# Computed band gap and mean nearest-neighbour distance of crystals that contain gallium

Here is a table of 9 crystals that contain gallium with their band gap and mean nearest-neighbour distance, all calculated with LDA in CP2K. As is usual for LDA, the band gaps here are likely smaller than what would be measured.

```
crystal       structure  band gap (eV)  mean nearest-neighbour distance (Å)
Ga2In2BiSbP2       P3m1           0.00                                2.547
Ga6InSb5P2          R3m           0.00                                2.525
Y6GaPbBC           P4mm           0.00                                2.589
Al2GaInP4         I-42m           1.52                                2.366
AlGa2P3            Imm2           1.47                                2.341
AlGa2Cu3S6         C2/m           0.60                                2.185
AlGaIn2O6            R3           2.09                                1.962
GaCuS2            I-42d           0.79                                2.256
Ga4InSbAs4          R3m           0.00                                2.470
```

Among the crystals, 4 contain aluminium. Their average band gap is 1.42 eV, against 0.16 eV for the rest of the table. In most cases, a crystal whose band gap is larger has a mean nearest-neighbour distance that is smaller. The trend does not hold everywhere. Al2GaInP4 has a larger band gap than AlGa2Cu3S6 (1.52 eV vs. 0.60 eV), and still its mean nearest-neighbour distance (2.366 Å) is larger than that of AlGa2Cu3S6 (2.185 Å).